This brief covers 12 crystals that contain indium. Their minimum direct gaps were calculated with LDA, run in Quantum ESPRESSO. Each structure had first been relaxed with r2SCAN. Unlike the other columns, the mean atomic mass comes from the formula alone.

| crystal | mean atomic mass (u) | minimum direct gap (eV) |
|---|---|---|
| GaInN2 (R3m) | 53 | 0.19 |
| AlIn3N4 (P3m1) | 53 | 0.23 |
| YSc6InN8 (C2/m) | 37 | 0.33 |
| AlGaIn2P4 (R3m) | 56 | 0.66 |
| AlIn3B2N6 (Cm) | 40 | 0.77 |
| Sc4InN5 (R-3m) | 36 | 1.29 |
| YScInN3 (Imm2) | 48 | 1.45 |
| ScInO3 (P3m1) | 42 | 2.14 |
| ScInN2 (Pmc2_1) | 47 | 2.14 |
| InGe3H3O6 (R3m) | 33 | 2.44 |
| TaInO4 (P2/c) | 60 | 3.74 |
| KInF4 (I-4m2) | 38 | 3.85 |

No clear link between the minimum direct gap and the mean atomic mass appears in these data. Splitting the table, the 7 crystals that contain nitrogen give a mean minimum direct gap of 0.91 eV, and the rest give 2.57 eV. The minimum direct gap of KInF4 is the largest in the table, at 3.85 eV, and that of GaInN2 the smallest, at 0.19 eV.